A table of formation energy and estimated Vickers hardness for crystals of space group C2

The table below lists the formation energy and estimated Vickers hardness of 11 crystals of space group C2, all calculated with PET-OMAD-S in UPET 0.3.1.

| crystal | formation energy (eV/atom) | estimated Vickers hardness (GPa) |
|---|---|---|
| Al2Ga4AsP2N3 | -0.482 | 9 |
| Al2Ga4As3P2N | -0.393 | 7 |
| Ga6Sb2AsP3 | -0.249 | 6 |
| AlIn3Sb2As2 | -0.160 | 4 |
| Al2Ga2InSb4As | -0.136 | 4 |
| Al2GaIn2Sb4As | -0.123 | 4 |
| Si11Ge | 0.002 | 8 |
| Ge3Sn3N8 | 0.053 | 8 |
| SiGe4Sn | 0.138 | 5 |
| Si8Ge2SnC | 0.150 | 7 |
| Si3GeSnC3 | 0.241 | 15 |

In this set of crystals, knowing the estimated Vickers hardness tells us little about the formation energy. Of all the crystals in the table, Si3GeSnC3 has the highest formation energy, 0.241 eV/atom, and Al2Ga4AsP2N3 the lowest, -0.482 eV/atom.